This entry recorded the work function and density of states near the Fermi level of 15 films with (100) faces. All values were calculated at the PBEsol level with CP2K. Structural relaxation had been carried out earlier with a different method, PBE.

| crystal | crystal structure | film | work function (eV) | DOS within 0.2 eV of the Fermi level (states/eV per atom) |
|---|---|---|---|---|
| Cu5Pd(100) | C2/m | 19.0 Å | 4.905 | 0.36 |
| NiPtSiGe(100) | P2_1 | 4.9 Å | 4.759 | 0.36 |
| YPd2Sb2(100) | P4/nmm | 4.5 Å | 4.034 | 0.37 |
| Pt3Te2Se4(100) | C2/m | 13.4 Å | 5.271 | 0.39 |
| Ni2SiGe(100) | Pmn2_1 | 10.2 Å | 4.812 | 0.40 |
| Zr3Ti2N5(100) | C2/m | 14.2 Å | 2.939 | 0.46 |
| CoNi2Si6(100) | I4/mmm | 3.8 Å | 4.617 | 0.50 |
| Ni2B(100) | I4/mcm | 5.0 Å | 4.244 | 0.64 |
| ZrGa3(100) | I4/mmm | 5.9 Å | 4.156 | 0.68 |
| TaMoN(100) | P4/nmm | 7.7 Å | 4.057 | 0.68 |
| Mo2SiGe(100) | P2_1 | 14.8 Å | 4.415 | 0.70 |
| YCoCuP2(100) | I-4m2 | 5.8 Å | 4.289 | 0.73 |
| PtIrO4(100) | P-42_1m | 6.9 Å | 6.800 | 0.82 |
| CoPtW2P2(100) | Pmn2_1 | 4.0 Å | 5.141 | 1.02 |
| TiW2(100) | Fmmm | 6.3 Å | 3.923 | 1.31 |

No clear relation between the density of states near the Fermi level and the work function appeared in this table.